We calculated the densities of states near the Fermi level of 9 crystals that contain silicon with PBEsol, using Quantum ESPRESSO, and collected the results in the table below. Before these calculations, all structures were relaxed with PBE. The mean atomic mass is not a calculated result. It follows directly from the formula.

| crystal | structure | DOS within 0.2 eV of the Fermi level (states/eV per atom) | mean atomic mass (u) |
|---|---|---|---|
| CoWSi2 | P4/mmm | 0.746 | 74.7 |
| ZrTi2TaSi4 | Pm | 0.461 | 60.0 |
| Ni2Si | P6_3/mmc | 0.574 | 48.5 |
| Co3PdSi4 | R3 | 0.434 | 49.4 |
| ZnSi2GeP4 | I-4 | 0.252 | 39.8 |
| Co2PdSi6 | P-3m1 | 0.249 | 43.6 |
| WSi2 | fluorite | 0.826 | 80.0 |
| TiPtSi | F222 | 0.868 | 90.3 |
| NiSi2 | fluorite | 0.301 | 38.3 |

For the density of states near the Fermi level, the range runs from 0.249 states/eV per atom for Co2PdSi6 up to 0.868 states/eV per atom for TiPtSi. Broadly speaking, the crystals whose density of states near the Fermi level is higher are also the ones whose mean atomic mass is higher. One exception is NiSi2 compared with Co2PdSi6: NiSi2 has the higher density of states near the Fermi level of the two (0.301 states/eV per atom against 0.249 states/eV per atom), yet its mean atomic mass is lower (38.3 u against 43.6 u).